Young's modulus, Poisson's ratio, elastic constant C12 and density of crystals of space group P-6m2

Using MACE with MACE-MPA-0, the Young's modulus, Poisson's ratio, elastic constant C12 and density were calculated for 18 crystals of space group P-6m2, and the results are collected in the table below.

```
crystal	Young's modulus (GPa)	Poisson's ratio	C12 (GPa)	density (g/cm³)
Hf6AlSiC4	301.8	0.2316	104.56	10.881
ZrHf7N8	375.4	0.2640	159.74	12.841
TaAlMoC	250.8	0.2738	136.55	9.476
LuY3Zr4Hf8	99.7	0.2915	65.55	9.453
Ta2P3	177.3	0.2932	77.71	9.153
NbCo6Mo	279.1	0.3006	161.30	9.483
Ni3SnBi	112.7	0.3234	98.54	9.944
TaMoN2	390.9	0.3286	265.56	12.032
AlGaIn2S6	81.6	0.3341	80.50	4.061
Co7Si4	198.2	0.3468	205.54	6.928
InCu6Sn	93.1	0.3532	84.32	8.847
TaMoC2	306.9	0.3585	235.56	11.404
Y2CuAgO4	89.3	0.3590	57.32	5.181
Mg2PCl	42.1	0.3663	51.94	2.092
Al6CoNi	96.9	0.3735	150.49	4.142
Na2SrSnO4	46.4	0.3745	74.06	3.954
CdCu2Sn	42.7	0.3943	68.52	7.732
AgAu2Sn3	35.2	0.4071	64.46	9.914
```

Among these crystals, the density is highest for ZrHf7N8 (12.841 g/cm³) and lowest for Mg2PCl (2.092 g/cm³). The density and the Young's modulus seem to follow each other: in most cases, a crystal with a higher density also has a higher Young's modulus. AgAu2Sn3 and Co7Si4 go against this tendency. AgAu2Sn3 has the higher density of the two (9.914 g/cm³ against 6.928 g/cm³), but its Young's modulus (35.2 GPa) is lower than that of Co7Si4 (198.2 GPa). With 9.453 g/cm³ and 9.483 g/cm³, LuY3Zr4Hf8 and NbCo6Mo are very close in density. Their Young's modulus, however, is 99.7 GPa for LuY3Zr4Hf8 and 279.1 GPa for NbCo6Mo. For the crystals that contain hafnium, 3 in total, the mean density is 11.058 g/cm³. For the rest it is 7.623 g/cm³.